Table of mean nearest-neighbour distance, work function, density of states near the Fermi level and surface energy for films that contain zirconium

The table lists the mean nearest-neighbour distance, work function, density of states near the Fermi level and surface energy of 6 films that contain zirconium, calculated with r2SCAN+SOC in the unnamed plane-wave code.

| crystal | crystal structure | film | mean nearest-neighbour distance (Å) | work function (eV) | DOS within 0.2 eV of the Fermi level (states/eV per atom) | surface energy (J/m²) |
|---|---|---|---|---|---|---|
| ZrB2(10-11) | P6/mmm | 8.6 Å | 2.014 | 4.170 | 0.2 | 2.926 |
| Zr2WSi2(100) | P4/mbm | 6.7 Å | 2.588 | 3.866 | 0.8 | 2.667 |
| Zr2TaGe2(100) | P4/mbm | 6.9 Å | 2.693 | 3.774 | 0.9 | 2.458 |
| ZrHfC2(110) | P4/mmm | 7.0 Å | 2.273 | 3.727 | 0.2 | 1.821 |
| Zr2S(11-20) | CdI2 type | 7.0 Å | 2.534 | 3.313 | 0.9 | 1.750 |
| ZrN(001) | rock salt | 9.1 Å | 2.206 | 1.920 | 0.5 | 1.617 |

Crystals with a larger mean nearest-neighbour distance tend to have a higher density of states near the Fermi level. Zr2WSi2(100) has a larger mean nearest-neighbour distance than Zr2S(11-20), 2.588 Å against 2.534 Å. Its density of states near the Fermi level is nevertheless lower, 0.8 states/eV per atom against 0.9 states/eV per atom.